### Calculated gap between filled and empty levels and distance to the site's neighbours of point defects in crystals that contain oxygen

This table covers 6 point defects in crystals that contain oxygen. The gap between filled and empty levels and distance to the site's neighbours shown for each were computed with r2SCAN, and the runs were done in GPAW.

| crystal | crystal structure | defect | gap between filled and empty levels (eV) | mean distance to neighbours (Å) |
|---|---|---|---|---|
| Ta3VO10 | Amm2 | 10% N | 1.22 | 1.985 |
| Ta2O5 | C2/m | 25% Sn | 1.86 | 1.988 |
| TiNbSbO6 | P-1 | 8.33% N | 1.14 | 2.086 |
| GeO2 | rutile | 12.5% F | 0.00 | 2.096 |
| TiVO3 | R3c | 25% Pb | 0.31 | 2.498 |
| TaNbO5 | P2/m | 10% As | 0.00 | 2.613 |

In general, crystals with a larger distance to the site's neighbours have a smaller gap between filled and empty levels, although the relation is only approximate. Compare Ta2O5 with 25% Sn and Ta3VO10 with 10% N. The distance to the site's neighbours is larger for Ta2O5 with 25% Sn (1.988 Å against 1.985 Å), but the gap between filled and empty levels of Ta2O5 with 25% Sn is larger (1.86 eV against 1.22 eV), contrary to the trend. With almost equal distance to the site's neighbours (2.086 Å for TiNbSbO6 with 8.33% N, 2.096 Å for GeO2 with 12.5% F), these two still differ clearly in gap between filled and empty levels: 1.14 eV against 0.00 eV.